Table of volume per atom and density for crystals that contain fluorine

The table below gives the volume per atom and density of 10 crystals that contain fluorine, calculated with PBE in VASP. The mean atomic mass follows from the formula of each crystal and was not calculated.

| crystal | structure | volume per atom (Å³) | density (g/cm³) | mean atomic mass (u) |
|---|---|---|---|---|
| Tm2GeF2 | P-3m1 | 18.32 | 8.130 | 89.7 |
| HgPtSeF3 | Immm | 19.06 | 7.719 | 88.6 |
| WBr2F2 | P-3m1 | 19.34 | 6.554 | 76.3 |
| Zr4F | I-43m | 21.80 | 5.848 | 76.8 |
| CuGeF3 | cubic perovskite | 13.63 | 4.706 | 38.6 |
| Rb2KWF6 | Fm-3m | 19.56 | 4.311 | 50.8 |
| CdTeF6 | Fm-3m | 20.48 | 3.588 | 44.2 |
| WCl2F4 | P4_2/mnm | 23.91 | 3.281 | 47.2 |
| LiSnF3 | P4/mmm | 19.95 | 3.040 | 36.5 |
| LiF | Pc | 10.30 | 2.091 | 13.0 |

As a rule, the crystals with a higher density also have a higher mean atomic mass, though the rule is not strict. The tendency does not hold everywhere. Take CuGeF3 and WCl2F4: CuGeF3 has the higher density, 4.706 g/cm³ against 3.281 g/cm³, but its mean atomic mass of 38.6 u is lower than the 47.2 u of WCl2F4. WCl2F4 is less dense than CuGeF3 even though its atoms are heavier. The reason is that they take up more room, with a volume per atom of 23.91 Å³ against 13.63 Å³. Density is mean atomic mass over volume per atom, so the extra volume more than offsets the extra mass. If we sort the table by density, Tm2GeF2 comes out on top with 8.130 g/cm³ and LiF at the bottom with 2.091 g/cm³.